**Calculated Poisson's ratio and mean nearest-neighbour distance of crystals of two elements**

For 17 crystals of two elements, the table gives the Poisson's ratio and mean nearest-neighbour distance as calculated with SevenNet-0 in SevenNet 0.13.0.

```
crystal    structure  Poisson's ratio  mean nearest-neighbour distance (Å)
ZrV3           Fm-3m           0.4492                                2.736
TaW6            C2/m           0.4397                                2.728
AgMo7          Im-3m           0.4309                                2.749
MnPt3     Cu3Au type           0.4100                                2.782
Al8Co3          C2/m           0.3945                                2.549
ScPt3     Cu3Au type           0.3887                                2.834
Ag3W      Cu3Au type           0.3700                                2.920
CoCu            P2/m           0.3687                                2.475
RuO2            Pa-3           0.3624                                2.005
MgO         P4_2/mnm           0.3423                                1.976
ZnTe     zinc blende           0.3364                                2.678
MoB3            R-3m           0.3234                                1.885
CoRh         WC type           0.3170                                2.574
NaN3            R-3m           0.3079                                1.525
FePd            R-3m           0.3027                                2.656
GaAs        wurtzite           0.3000                                2.491
As3N5           Imm2           0.1895                                1.850
```

Of the crystals listed, ZrV3 has the highest Poisson's ratio, at 0.4492, and As3N5 the lowest Poisson's ratio, at 0.1895. On the whole, the Poisson's ratio rises with the mean nearest-neighbour distance, though not in every case. An exception is Ag3W: its mean nearest-neighbour distance is larger than that of TaW6 (2.920 Å against 2.728 Å), yet its Poisson's ratio is lower (0.3700 against 0.4397). The mean nearest-neighbour distance hardly separates MoB3 from As3N5, at 1.885 Å and 1.850 Å, while the Poisson's ratio does, at 0.3234 and 0.1895.